Calculated ionisation energy and layer spacing of sheets that contain bromine

Below are the calculated ionisation energy and layer spacing of 9 sheets that contain bromine. All values come from PBE+D3(BJ) calculations in the unnamed plane-wave code.

| crystal | form | ionisation energy (eV) | layer spacing (Å) |
|---|---|---|---|
| AuBr | 5 layers | 5.3 | 6.2018 |
| AlBr3 | 3 layers | 6.9 | 6.2451 |
| CdBr2 | parallel, Br over Cd | 7.2 | 6.3412 |
| HfBrN | 2 layers | 6.1 | 8.6385 |
| IrBr3 | 2 layers | 5.6 | 5.9850 |
| CrBr2 | 2 layers | 4.7 | 6.1696 |
| CaCdBr4 | 3 layers | 7.3 | 6.3148 |
| Nb2SeS3Br4 | 2 layers | 5.5 | 6.4393 |
| LiBiBr2Cl2 | 2 layers | 6.8 | 5.0046 |

HfBrN shows the largest layer spacing in the table, 8.6385 Å, while LiBiBr2Cl2 shows the smallest, 5.0046 Å. A plot of the layer spacing against the ionisation energy would show no clear trend for this set.